## Computed change in volume per atom, distance to the site's neighbours and maximum atomic spin moment for a set of gallium-doped crystals

The change in volume per atom, distance to the site's neighbours and maximum atomic spin moment shown for these 10 gallium-doped crystals are calculated values, obtained with LDA in VASP.

| crystal | crystal structure | defect | change in volume (%) | mean distance to neighbours (Å) | max. spin moment of an atom (μB) |
|---|---|---|---|---|---|
| SiO2 | P4_12_12 | Ga-doped, cell of 24 atoms | 3.5 | 1.803 | 0.12 |
| Si2GeO6 | C2 | Ga-doped, cell of 36 atoms | 1.0 | 1.806 | 0.13 |
| SiGeO4 | Pc | Ga-doped, cell of 24 atoms | 2.4 | 1.814 | 0.16 |
| GeFe2O4 | spinel | Ga-doped, cell of 28 atoms | 0.2 | 1.842 | 3.60 |
| Si3N4 | I-43d | Ga-doped, cell of 28 atoms | 2.0 | 1.887 | 0.07 |
| Mg2SiGeO6 | R3 | Ga-doped, cell of 40 atoms | 1.9 | 1.958 | 0.08 |
| FeCoC2O6 | R-3 | Ga-doped, cell of 40 atoms | 0.1 | 1.980 | 3.54 |
| Al6Co | R-3m | Ga-doped, cell of 28 atoms | -0.1 | 2.411 | 0.37 |
| Fe3Si | Fm-3m | Ga-doped, cell of 32 atoms | 0.6 | 2.420 | 2.30 |
| Co2Pd | CdI2 type | Ga-doped, cell of 27 atoms | 0.7 | 2.575 | 1.65 |

In most rows, change in volume per atom and maximum atomic spin moment pull in opposite directions: a larger change in volume per atom usually comes with a smaller maximum atomic spin moment. One pair that goes against it is Ga-doped SiO2 and Ga-doped Si3N4. Although Ga-doped SiO2 has the larger change in volume per atom, 3.5 % compared with 2.0 %, its maximum atomic spin moment of 0.12 μB is larger than the 0.07 μB of Ga-doped Si3N4. The largest maximum atomic spin moment in the table belongs to Ga-doped GeFe2O4, at 3.60 μB, and the smallest maximum atomic spin moment to Ga-doped Si3N4, at 0.07 μB.